Computed degree of spin polarisation near the Fermi level, maximum atomic spin moment and Fermi velocity across crystals of three elements

We report the degree of spin polarisation near the Fermi level, maximum atomic spin moment and Fermi velocity of 13 crystals of three elements, calculated at the RPBE level with Quantum ESPRESSO 7.5. Geometry relaxation had been carried out with PBE before these calculations.

| crystal | degree of spin polarisation (%) | max. spin moment of an atom (μB) | mean Fermi velocity (×10⁵ m/s) |
|---|---|---|---|
| RuBC (P-6m2) | 8.4 | 0.867 | 4.0 |
| AlCo2Ni (P-6m2) | 64.7 | 1.496 | 1.9 |
| Co2NiRu (P-6m2) | 45.1 | 1.587 | 2.5 |
| CoBC (P-6m2) | 88.0 | 1.635 | 1.9 |
| Co2NiPd (P-6m2) | 70.7 | 1.919 | 3.1 |
| Fe2CoPd (P4/mmm) | 55.1 | 2.925 | 3.5 |
| CrAuSe2 (P-3m1) | 41.4 | 3.052 | 3.9 |
| CrAuTe2 (P-3m1) | 31.9 | 3.270 | 5.2 |
| Mn2ZnCd (P4/mmm) | 60.7 | 3.288 | 3.3 |
| Mn2ZnCu (P4/mmm) | 55.7 | 3.387 | 3.0 |
| Mn2ZnAg (P4/mmm) | 65.5 | 3.479 | 3.5 |
| Mn2ZnPd (P4/mmm) | 37.1 | 3.701 | 4.9 |
| Mn2ZnAu (P4/mmm) | 41.6 | 3.705 | 4.6 |

Fermi velocity increases monotonically along Mn2ZnCu 3.0 ×10⁵ m/s, Mn2ZnAg 3.5 ×10⁵ m/s, Mn2ZnAu 4.6 ×10⁵ m/s, where a single element moves down its group. A higher degree of spin polarisation near the Fermi level mostly goes with a lower Fermi velocity, though not in every case. An exception is Mn2ZnAg, whose degree of spin polarisation near the Fermi level of 65.5 % exceeds that of Co2NiRu (45.1 %), yet whose Fermi velocity (3.5 ×10⁵ m/s) is higher than that of Co2NiRu (2.5 ×10⁵ m/s). Despite similar degrees of spin polarisation near the Fermi level, 64.7 % for AlCo2Ni and 65.5 % for Mn2ZnAg, their Fermi velocities differ clearly: 1.9 ×10⁵ m/s against 3.5 ×10⁵ m/s.